VASP calculations at the r2SCAN level gave the volume per atom and shear modulus of 10 crystals of space group P3m1 that contain tin shown in the table.

\begin{tabular}{lrr}
\hline
crystal & volume per atom (Å³) & shear modulus (GPa) \\
\hline
Si5Sn & 22.3 & 57.0 \\
SrAlSnH & 22.4 & 34.4 \\
MgSnPbS3 & 23.0 & 33.0 \\
Si3Sn & 23.6 & 51.9 \\
Si2Sn & 24.5 & 48.4 \\
MgSnPbSe3 & 25.8 & 29.3 \\
SiSn & 27.1 & 42.1 \\
Sn3TeSeS & 28.4 & 18.2 \\
MgSnPbTe3 & 31.3 & 24.2 \\
K2GeSnSb2 & 34.5 & 16.5 \\
\hline
\end{tabular}

A larger volume per atom usually goes together with a lower shear modulus in this table. The trend is broken by Si3Sn and SrAlSnH. With 23.6 Å³, Si3Sn has a larger volume per atom than SrAlSnH with 22.4 Å³, but the shear modulus of Si3Sn (51.9 GPa) is higher than that of SrAlSnH (34.4 GPa). The shear modulus is highest for Si5Sn (57.0 GPa) and lowest for K2GeSnSb2 (16.5 GPa).